The table below lists the band gaps of 7 crystals that contain caesium, as calculated with optB86b-vdW in VASP. Relaxation of the crystal structures was carried out in advance with PBE. It should be kept in mind that the mean atomic mass is determined by the formula, not by the calculations.

| crystal | structure | mean atomic mass (u) | band gap (eV) |
|---|---|---|---|
| Cs2LaYZn2Te6 | C2/m | 115.83 | 1.47 |
| CsPbCl3 | Amm2 | 89.29 | 2.38 |
| CsPbCl3 | I4/mcm | 89.29 | 2.38 |
| Cs2PbO3 | Cmc2_1 | 86.84 | 1.45 |
| CsPbCl3 | cubic perovskite | 89.29 | 2.21 |
| CsW2O6 | Fd-3m | 66.29 | 0.00 |
| CsMo2O6 | Fd-3m | 46.76 | 0.00 |

In general, the band gap increases with the mean atomic mass, although the correspondence is not strict. One departure concerns Cs2LaYZn2Te6 and CsPbCl3 (Amm2). With a mean atomic mass of 115.83 u, Cs2LaYZn2Te6 exceeds CsPbCl3 (Amm2) (89.29 u), while its band gap, at 1.47 eV, is smaller than that of CsPbCl3 (Amm2), at 2.38 eV.